The density and volume per atom of 8 crystals that contain antimony are given in the table below. None of these values is measured: each was calculated with SevenNet-0 in SevenNet 0.13.0.

| crystal | structure | density (g/cm³) | volume per atom (Å³) |
|---|---|---|---|
| TaNb2SbC2S2 | Pmn2_1 | 7.98 | 14.996 |
| GaInSbAs | P3m1 | 5.31 | 29.828 |
| GaIn2SbAs2 | P3m1 | 5.31 | 29.785 |
| Ga2SbAs | P3m1 | 5.21 | 26.759 |
| AlGa3Sb4 | P3m1 | 4.98 | 30.120 |
| CaAlCuSb2 | P3m1 | 4.72 | 26.333 |
| Ga3SbP4 | R3m | 4.18 | 22.569 |
| Al2InBSbP3 | Pmm2 | 3.84 | 21.291 |

For these crystals, the volume per atom and the density seem to vary independently of each other. To obtain the density, the mean atomic mass (in u) is divided by the volume per atom (in Å³), and the result is multiplied by 1.6605 to give g/cm³. Of the crystals in the table, AlGa3Sb4 has the largest volume per atom (30.120 Å³) and TaNb2SbC2S2 has the smallest volume per atom (14.996 Å³).